The table covers 6 crystals of space group P-6m2. Their effective electron mass, band gap, mean nearest-neighbour distance and effective hole mass were not measured but calculated, using PW91 as implemented in SIESTA.

```
crystal     electron mass (mₑ)  band gap (eV)  mean nearest-neighbour distance (Å)  hole mass (mₑ)
Na3BrCl2                 0.384          3.990                               2.8873           1.148
AlGaIn2O6                0.210          1.451                               1.9927           1.803
Pb6SeS5                  0.273          1.364                               2.9449           0.302
La2BeAs2Te               0.705          1.234                               2.5867           0.446
Y2BeAs2Te                0.584          0.902                               2.5098           0.301
KHfPBr2                  1.149          0.404                               2.7420           1.217
```

Where the band gap was larger, the effective electron mass was mostly smaller. Not every pair followed it. Na3BrCl2 had a larger band gap than AlGaIn2O6 (3.990 eV against 1.451 eV), but an effective electron mass of 0.384 mₑ, which was larger than the 0.210 mₑ of AlGaIn2O6. At the two ends of the range of effective electron mass stood KHfPBr2 with 1.149 mₑ and AlGaIn2O6 with 0.210 mₑ.